Listed here are 12 crystals that contain iodine with their elastic constant C11 and minimum optical phonon frequency. The values were calculated with SevenNet-0+D3(BJ), using SevenNet.

```
crystal                    C11 (GPa)  min. optical phonon at Γ (cm⁻¹)
Li6PIO5 (F-43m)               105.11                            129.8
Sc2I3Br3 (R3)                  30.92                             41.0
CsBaI3 (cubic perovskite)      53.98                             10.4
ZrPbI2O2 (P4mm)               110.49                             51.5
Zn2PI (R3m)                    63.69                             35.0
K2CaH2I2 (P4/mmm)              33.23                             31.3
BaZrI2O2 (P4mm)               115.00                             43.6
Hg3PIO4 (P2_13)                41.54                             16.9
LaBiI2O2 (P4mm)                86.14                             50.8
SrZrI2O2 (P4mm)               121.83                             55.1
CaZrI2O2 (P4mm)               126.52                             60.1
Hg2ICl (I4mm)                  15.76                             11.7
```

The minimum optical phonon frequency is highest for Li6PIO5 and lowest for CsBaI3, the two values being 129.8 cm⁻¹ and 10.4 cm⁻¹. As a rule, though not without exceptions, the crystals whose minimum optical phonon frequency is higher also have the higher elastic constant C11. Compared with CsBaI3, Sc2I3Br3 has the higher minimum optical phonon frequency (41.0 cm⁻¹ against 10.4 cm⁻¹) and yet the lower elastic constant C11 (30.92 GPa against 53.98 GPa). Another exception concerns Li6PIO5 and BaZrI2O2. Of the two, Li6PIO5 has the higher minimum optical phonon frequency, 129.8 cm⁻¹ as opposed to 43.6 cm⁻¹, whereas its elastic constant C11 is lower: 105.11 GPa for Li6PIO5 and 115.00 GPa for BaZrI2O2. Splitting the table gives a mean minimum optical phonon frequency of 58.3 cm⁻¹ for the 7 crystals that contain oxygen and of 25.9 cm⁻¹ for all others. The minimum optical phonon frequency decreases steadily along the series CaZrI2O2 60.1 cm⁻¹, SrZrI2O2 55.1 cm⁻¹, BaZrI2O2 43.6 cm⁻¹, in which one element is replaced by the next below it in its group.